**Ionisation energy and surface energy relative to the bulk and H2 across films that contain silicon**

The table below lists the ionisation energy and surface energy relative to the bulk and H2 of 8 films that contain silicon, calculated with PBEsol in VASP 6.6.1.

| crystal | crystal structure | film | ionisation energy (eV) | surface energy against bulk and H2 (J/m²) |
|---|---|---|---|---|
| SiGe(100) | Pmma | 9.8 Å, H-capped | 4.50 | 0.24 |
| Si3Ge2Sn(100) | Imm2 | 8.0 Å, H-capped | 4.40 | 0.25 |
| Si3Ge(010) | Pmc2_1 | 13.4 Å, H-capped | 4.36 | 0.23 |
| Si5Ge(010) | Imm2 | 17.4 Å, H-capped | 4.51 | 0.18 |
| SiGe4Sn(010) | Imm2 | 4.1 Å, H-capped | 4.71 | 0.30 |
| SiSn(10-11) | R-3m | 7.1 Å, H-capped | 4.26 | 0.33 |
| Si3Sn(11-20) | P3m1 | 4.0 Å, H-capped | 5.49 | 0.17 |
| SiC(110) | zinc blende | 12.3 Å, H-capped | 5.07 | -0.03 |

- In the table, Si3Sn(11-20) has the highest ionisation energy and SiSn(10-11) the lowest, with values of 5.49 eV and 4.26 eV respectively.
- On the whole, crystals with a higher surface energy relative to the bulk and H2 tend to have a lower ionisation energy, although the trend is not without exceptions.
- Looking closely, SiGe4Sn(010) and Si3Ge(010) do not fit the pattern. The surface energy relative to the bulk and H2 is 0.30 J/m² for SiGe4Sn(010) and 0.23 J/m² for Si3Ge(010), while the ionisation energy is 4.71 eV for SiGe4Sn(010) and 4.36 eV for Si3Ge(010), so the ionisation energy of SiGe4Sn(010) is higher.
- If we separate out the 5 crystals that contain germanium, their mean ionisation energy comes to 4.50 eV, compared with 4.94 eV for the others.